## Calculated mean nearest-neighbour distance and density for crystals of space group P6/mmm

The values in the table are computed ones: the mean nearest-neighbour distance and density of 11 crystals of space group P6/mmm, from PET-OMAD-S runs in UPET. Unlike the other columns, the mean atomic mass needs no calculation. It follows from the formula.

| crystal | mean atomic mass (u) | mean nearest-neighbour distance (Å) | density (g/cm³) |
|---|---|---|---|
| Hg2Pb | 203 | 3.08 | 13.36 |
| BaGaAu4 | 166 | 2.87 | 12.16 |
| LaPd5 | 112 | 2.75 | 10.22 |
| TiCo6Ge6 | 64 | 2.41 | 8.59 |
| LaRu3Si2 | 83 | 2.56 | 8.44 |
| MgCo6Ge6 | 63 | 2.42 | 8.21 |
| YNi4B | 56 | 2.23 | 7.73 |
| SrLaGe4 | 86 | 2.80 | 5.95 |
| MoSeO6 | 34 | 1.84 | 4.14 |
| KAs4BrO6 | 43 | 2.09 | 3.90 |
| LaH2F | 40 | 2.36 | 3.88 |

In the mean nearest-neighbour distance column the two ends are Hg2Pb and MoSeO6: Hg2Pb has the largest mean nearest-neighbour distance with 3.08 Å, and MoSeO6 the smallest mean nearest-neighbour distance with 1.84 Å. Crystals with a higher mean atomic mass tend to have a larger mean nearest-neighbour distance as well, though this is not a strict rule. An example that breaks the trend is LaPd5, which has a higher mean atomic mass than SrLaGe4 (112 u and 86 u) but a mean nearest-neighbour distance that is smaller (2.75 Å and 2.80 Å).